This table gives calculated values of the formation energy and Fermi velocity for 15 crystals that contain titanium. All calculations were carried out with r2SCAN in VASP.

```json
[
  {"crystal": "TiTe (WC type)", "formation energy (eV/atom)": -0.72, "mean Fermi velocity (×10⁵ m/s)": 2.0},
  {"crystal": "TiSb (P6_3/mmc)", "formation energy (eV/atom)": -0.20, "mean Fermi velocity (×10⁵ m/s)": 2.1},
  {"crystal": "TiCuPtW (P4mm)", "formation energy (eV/atom)": -0.17, "mean Fermi velocity (×10⁵ m/s)": 2.2},
  {"crystal": "Ti2SeS (Imm2)", "formation energy (eV/atom)": -1.44, "mean Fermi velocity (×10⁵ m/s)": 2.5},
  {"crystal": "TiS (NiAs type)", "formation energy (eV/atom)": -1.59, "mean Fermi velocity (×10⁵ m/s)": 2.7},
  {"crystal": "TiWC2 (Pmm2)", "formation energy (eV/atom)": -0.17, "mean Fermi velocity (×10⁵ m/s)": 2.8},
  {"crystal": "Ti2N (R-3m)", "formation energy (eV/atom)": -1.40, "mean Fermi velocity (×10⁵ m/s)": 3.0},
  {"crystal": "HfTiC (R3m)", "formation energy (eV/atom)": -0.77, "mean Fermi velocity (×10⁵ m/s)": 3.3},
  {"crystal": "TiSn (NiAs type)", "formation energy (eV/atom)": -0.16, "mean Fermi velocity (×10⁵ m/s)": 3.3},
  {"crystal": "TiPt (P2_1/m)", "formation energy (eV/atom)": -1.01, "mean Fermi velocity (×10⁵ m/s)": 3.5},
  {"crystal": "TiHg (P4/nmm)", "formation energy (eV/atom)": -0.03, "mean Fermi velocity (×10⁵ m/s)": 3.9},
  {"crystal": "TiInP2 (P4/mmm)", "formation energy (eV/atom)": -0.45, "mean Fermi velocity (×10⁵ m/s)": 5.1},
  {"crystal": "TiMoCN (R3m)", "formation energy (eV/atom)": -0.88, "mean Fermi velocity (×10⁵ m/s)": 5.5},
  {"crystal": "TiGe2 (Immm)", "formation energy (eV/atom)": -0.23, "mean Fermi velocity (×10⁵ m/s)": 6.1},
  {"crystal": "TiTaCN (R3m)", "formation energy (eV/atom)": -1.27, "mean Fermi velocity (×10⁵ m/s)": 6.7}
]
```

The Fermi velocity ranges from 2.0 ×10⁵ m/s for TiTe to 6.7 ×10⁵ m/s for TiTaCN. For this set of crystals, the Fermi velocity neither rises nor falls consistently with the formation energy.